**C-axis Drude plasma energy, formation energy and c-axis product of resistivity and mean free path across crystals of space group P-3m1**

Here are 7 crystals of space group P-3m1 with their c-axis Drude plasma energy, formation energy and c-axis product of resistivity and mean free path. The values come from PBE calculations run in VASP.

```
crystal   c-axis Drude plasma energy (eV)  formation energy (eV/atom)  c-axis product of resistivity and mean free path (×10⁻¹⁶ Ω m²)
TaMoC2                              4.675                     −0.1035                                                           9.806
Li2MgAg3                            7.132                     −0.2347                                                           9.994
HfTaC2                              4.841                     −0.4094                                                          14.184
Zr2CrCN2                            4.716                     −1.0281                                                          14.450
Ga3Ni2                              4.399                     −0.4092                                                          18.456
Al2FeCo3                            3.153                     −0.4306                                                          24.638
YAl2Ge2                             1.892                     −0.4258                                                          84.844
```

The formation energy runs from −1.0281 eV/atom for Zr2CrCN2 up to −0.1035 eV/atom for TaMoC2. Formation energy and c-axis product of resistivity and mean free path tend to move in opposite directions here. The crystals with a higher formation energy mostly show a smaller c-axis product of resistivity and mean free path.

YAl2Ge2 and Zr2CrCN2 go against this. YAl2Ge2 has the higher formation energy of the two (−0.4258 eV/atom against −1.0281 eV/atom), yet its c-axis product of resistivity and mean free path is larger: 84.844 ×10⁻¹⁶ Ω m² against 14.450 ×10⁻¹⁶ Ω m². The formation energy hardly differs between Al2FeCo3 (−0.4306 eV/atom) and YAl2Ge2 (−0.4258 eV/atom), yet the c-axis product of resistivity and mean free path does: 24.638 ×10⁻¹⁶ Ω m² against 84.844 ×10⁻¹⁶ Ω m².